**Worked example: volume per atom and density of crystals that contain tellurium**

The volume per atom and density of 14 crystals that contain tellurium appear in the table that follows. They come from calculations with PBE, carried out in VASP. The mean atomic mass is not a result of the calculations. It follows directly from the chemical formula. It is usual for PBE to give slightly larger volumes than those measured, so the densities it gives are slightly low.

\begin{tabular}{lrrrr}
\hline
crystal & structure & volume per atom (Å³) & mean atomic mass (u) & density (g/cm³) \\
\hline
Ba4Te3 & Pm-3m & 50.25 & 133.16 & 4.4 \\
Sn2TeO3 & P6/mmm & 15.54 & 68.84 & 7.4 \\
Mg5NiTe6 & P-3m1 & 25.49 & 78.82 & 5.1 \\
P2Te & Cmmm & 24.70 & 63.18 & 4.2 \\
PbTe & P-6m2 & 35.72 & 167.40 & 7.8 \\
BaTe & CsCl type & 38.80 & 132.47 & 5.7 \\
MgTe5 & P-6m2 & 47.90 & 110.38 & 3.8 \\
GeSbTe3 & Pmmm & 30.94 & 115.44 & 6.2 \\
BeTe & I4/mmm & 19.24 & 68.31 & 5.9 \\
BeCd3Te4 & Cm & 32.55 & 107.08 & 5.5 \\
PtTeS3 & cubic perovskite & 20.82 & 83.77 & 6.7 \\
Be4TeSe3 & Pm-3m & 16.60 & 50.07 & 5.0 \\
TiSn2Te3 & P-6m2 & 27.37 & 111.35 & 6.8 \\
Nb2MoTe6 & P-3m1 & 28.14 & 116.37 & 6.9 \\
\hline
\end{tabular}

The mean atomic mass and the volume per atom broadly rise together: the crystals with a higher mean atomic mass are, for the most part, those with a larger volume per atom. Compare Nb2MoTe6 with MgTe5: Nb2MoTe6 has the higher mean atomic mass, 116.37 u as against 110.38 u, and yet its volume per atom (28.14 Å³) is smaller than that of MgTe5 (47.90 Å³). Looking down the volume per atom column, the values run from 15.54 Å³ for Sn2TeO3 up to 50.25 Å³ for Ba4Te3.